### Results for crystals that contain oxygen: band gap and effective electron mass

For 12 crystals that contain oxygen, the table gives the band gap and effective electron mass as we calculate them with optB88-vdW, using VASP. A relaxation with PBEsol provides the crystal structures for these calculations. Unlike the other columns, the mean atomic mass follows directly from the formula.

| crystal | mean atomic mass (u) | band gap (eV) | electron mass (mₑ) |
|---|---|---|---|
| Ce2SnO6 (P-3m1) | 55.0 | 1.5 | 2.284 |
| LaNbPb2O6 (Fm-3m) | 74.2 | 1.6 | 0.291 |
| SrLiHfBiO6 (F-43m) | 57.8 | 1.7 | 0.362 |
| TaNbAs2O8 (Pm) | 46.0 | 2.0 | 1.601 |
| Na2TaNbO6 (P4/m) | 41.6 | 2.0 | 0.426 |
| CuScO2 (P6_3/mmc) | 35.1 | 2.4 | 1.024 |
| ScInO3 (R3c) | 41.6 | 2.9 | 0.408 |
| Al2SiGeO7 (Cm) | 24.2 | 3.8 | 0.464 |
| Li3AsO4 (Pmn2_1) | 20.0 | 4.2 | 0.623 |
| Si2GeO6 (C222) | 25.0 | 4.4 | 0.544 |
| Sc2SiGeO7 (Cm) | 27.5 | 4.5 | 2.304 |
| Al2O3 (C2/m) | 20.4 | 4.7 | 0.387 |

We see band gap and mean atomic mass move in opposite directions in most rows: a crystal with a larger band gap usually has a lower mean atomic mass. The tendency does not hold for Sc2SiGeO7 and Al2SiGeO7. Although Sc2SiGeO7 has the larger band gap of the two, 4.5 eV against 3.8 eV, its mean atomic mass of 27.5 u is higher than the 24.2 u of Al2SiGeO7. Of all entries, Al2O3 shows the largest band gap (4.7 eV) and Ce2SnO6 the smallest band gap (1.5 eV).